# Values of volume per atom and band gap for crystals of space group P4/mmm that contain oxygen

The following 6 crystals of space group P4/mmm that contain oxygen are shown with volume per atom and band gap. The calculations used LDA and were run in the unnamed code.

```
crystal	volume per atom (Å³)	band gap (eV)
Ba2HfTiO6	13.1	1.877
SrCaSn2O6	12.8	1.868
Sr2ZrTiO6	12.6	1.839
HfTiO4	9.7	1.344
Zr3SiO8	10.0	0.686
V2NO	8.4	0.000
```

A larger band gap goes with a larger volume per atom in most cases here. Not every pair fits. For HfTiO4 the band gap is 1.344 eV, for Zr3SiO8 it is 0.686 eV, so HfTiO4 has the larger band gap. Its volume per atom, 9.7 Å³, is still smaller than that of Zr3SiO8, 10.0 Å³. Of these crystals, Ba2HfTiO6 has the largest volume per atom, at 13.1 Å³. V2NO has the smallest volume per atom, at 8.4 Å³.